Each of the 10 films with (010) faces below was calculated with r2SCAN+D3(BJ) in the unnamed code, and the table gives the resulting ionisation energy, electron affinity and band gap. Before these calculations, the structures had been relaxed with PBEsol.

```
crystal             crystal structure    film  ionisation energy (eV)  electron affinity (eV)  band gap (eV)
GeSn2N4(010)                   P2_1/m   8.3 Å                    5.89                    5.48          0.402
NbVO4(010)                     P2_1/c   4.7 Å                    5.46                    4.87          0.592
GaInN2(010)                        Cm   5.0 Å                    5.52                    4.59          0.931
AlGaIn2As3P(010)                   Cm  10.3 Å                    5.34                    4.17          1.168
AlGa2In3As3P3(010)                 Cm  12.2 Å                    5.27                    3.97          1.290
CdSbS2Br(010)                    C2/m   5.9 Å                    5.99                    4.67          1.327
RbTlTe(010)                      Pnma   7.7 Å                    3.97                    2.60          1.376
Sc3AlN4(010)                     C2/m   6.2 Å                    3.59                    2.21          1.378
MgZnCdO3(010)                      Cm   8.3 Å                    5.83                    4.08          1.745
CaZrS3(010)                      Pnma   5.5 Å                    6.34                    4.29          2.050
```

Crystals with a larger electron affinity mostly have a higher ionisation energy as well, though not in every case. One case against the tendency: NbVO4(010) has an electron affinity of 4.87 eV and CaZrS3(010) one of 4.29 eV, but the ionisation energy of NbVO4(010) (5.46 eV) is lower than that of CaZrS3(010) (6.34 eV). No crystal here has an electron affinity above that of GeSn2N4(010), which is 5.48 eV, and none has one below that of Sc3AlN4(010), which is 2.21 eV. Taking only the 3 crystals that contain aluminium, the mean electron affinity comes to 3.45 eV, against 4.37 eV for the remaining ones.